Crystals that contain zinc: density and volume per atom

We list below the density and volume per atom of 11 crystals that contain zinc. None of these numbers is measured: all come from PET-OMAD-S calculations run in UPET.

| crystal | density (g/cm³) | volume per atom (Å³) |
|---|---|---|
| MgZn3O4 (R3m) | 5.0 | 11.829 |
| Zn3CdSeS3 (P3m1) | 4.7 | 21.250 |
| Mg2ZnCdS4 (P4mm) | 4.2 | 17.690 |
| Li4ZnCd3As4 (P-43m) | 5.2 | 19.355 |
| ZnAl2Se4 (spinel) | 4.9 | 20.979 |
| CsZn4As3 (P4/mmm) | 5.7 | 22.522 |
| TaZn3 (Cu3Au type) | 10.8 | 14.454 |
| NaZn4As3 (P4/mmm) | 5.3 | 19.888 |
| Zn4CdTeS4 (R3m) | 4.8 | 21.951 |
| La2ZnSi (Amm2) | 6.0 | 25.512 |
| MgZn2Se3 (Immm) | 5.7 | 18.983 |

Of all the crystals in the table, TaZn3 has the highest density, 10.8 g/cm³, and Mg2ZnCdS4 the lowest, 4.2 g/cm³. The volume per atom and the density do not appear to be related in any clear way here. A crystal's density is simply its mean atomic mass over its volume per atom. In units of u and Å³, a factor of 1.6605 turns this ratio into g/cm³.